### Values of ionisation energy and minimum direct gap for films with (11-20) faces that contain phosphorus

Here you'll find 9 films with (11-20) faces that contain phosphorus. For each, the ionisation energy and minimum direct gap were calculated with PBEsol in VASP. Before these calculations, all structures had been relaxed with PBE.

| crystal | crystal structure | film | ionisation energy (eV) | minimum direct gap (eV) |
|---|---|---|---|---|
| GaIn2As2P(11-20) | P3m1 | 8.4 Å | 5.1 | 1.0 |
| In2PN(11-20) | P3m1 | 9.7 Å | 5.1 | 0.4 |
| In5AsP4(11-20) | R3m | 8.5 Å | 5.2 | 1.1 |
| Al2PN(11-20) | R3m | 5.2 Å | 5.2 | 0.8 |
| AlIn4P5(11-20) | R3m | 6.2 Å | 5.4 | 0.8 |
| Ga2AsP(11-20) | P3m1 | 5.9 Å | 5.5 | 1.4 |
| Al2In3P5(11-20) | R3m | 8.2 Å | 5.5 | 1.6 |
| AlInP2(11-20) | R3m | 8.1 Å | 5.5 | 1.7 |
| Al2AsP(11-20) | P3m1 | 9.9 Å | 5.6 | 1.8 |

Al2AsP(11-20) comes out on top for minimum direct gap with 1.8 eV, while In2PN(11-20) sits at the bottom with 0.4 eV. There is a general tendency here: the minimum direct gap is mostly larger where the ionisation energy is higher. Not every pair fits. The ionisation energy of Al2PN(11-20) is higher than that of GaIn2As2P(11-20) (5.2 eV against 5.1 eV), and still the minimum direct gap of Al2PN(11-20) is smaller (0.8 eV against 1.0 eV).